**Surface energy and mean nearest-neighbour distance for a set of films that contain iridium**

The table lists surface energy and mean nearest-neighbour distance for 7 films that contain iridium, calculated with r2SCAN in the unnamed code.

| crystal | crystal structure | film | surface energy (J/m²) | mean nearest-neighbour distance (Å) |
|---|---|---|---|---|
| LaIrP(110) | I4_1md | 8.7 Å | 1.13 | 2.541 |
| NiIrSi2(010) | Pmc2_1 | 6.0 Å | 2.90 | 2.278 |
| ZrTaIr2Si2(100) | Pmn2_1 | 7.8 Å | 2.79 | 2.449 |
| Al6CuIrMo(100) | I4mm | 6.0 Å | 1.48 | 2.491 |
| Ir3W(10-10) | P6_3/mmc | 14.3 Å | 3.21 | 2.680 |
| TiIr2WO8(010) | Immm | 9.7 Å | 1.76 | 1.922 |
| Sc2PtIr(110) | P4/mmm | 9.1 Å | 1.58 | 2.727 |

No crystal in the table exceeds Sc2PtIr(110) in mean nearest-neighbour distance (2.727 Å), and none falls below TiIr2WO8(010) (1.922 Å). The table shows no clear relation between mean nearest-neighbour distance and surface energy.